**Formation energy and density of states near the Fermi level for crystals that contain gallium**

Quantum ESPRESSO calculations with rev-vdW-DF2 give the formation energy and density of states near the Fermi level listed here for 8 crystals that contain gallium. The mean atomic mass is not a calculated result. It follows from the formula.

```
crystal      structure  mean atomic mass (u)  formation energy (eV/atom)  DOS within 0.2 eV of the Fermi level (states/eV per atom)
GaB3As2N2         P3m1                 35.00                        0.47                                                       0.21
GaAuIN             R3m                101.90                        0.16                                                       0.34
GaAgTeSe            Cm                 96.04                       -0.11                                                       0.44
GaGe2SbTe5         R3m                108.30                       -0.11                                                       0.34
Ga3Sb2As2N3        R3m                 64.46                       -0.13                                                       0.20
Ga4Te5Se          R-3m                 99.59                       -0.19                                                       0.42
Ga2Te2Se           R3m                 94.72                       -0.25                                                       0.42
Ga2SbCl          P-6m2                 74.16                       -0.27                                                       0.25
```

Of all crystals here, GaB3As2N2 has the highest formation energy and Ga2SbCl the lowest. The density of states near the Fermi level does not follow the formation energy in any clear way here. The 3 crystals that contain nitrogen have a mean formation energy of 0.17 eV/atom, the others one of -0.19 eV/atom.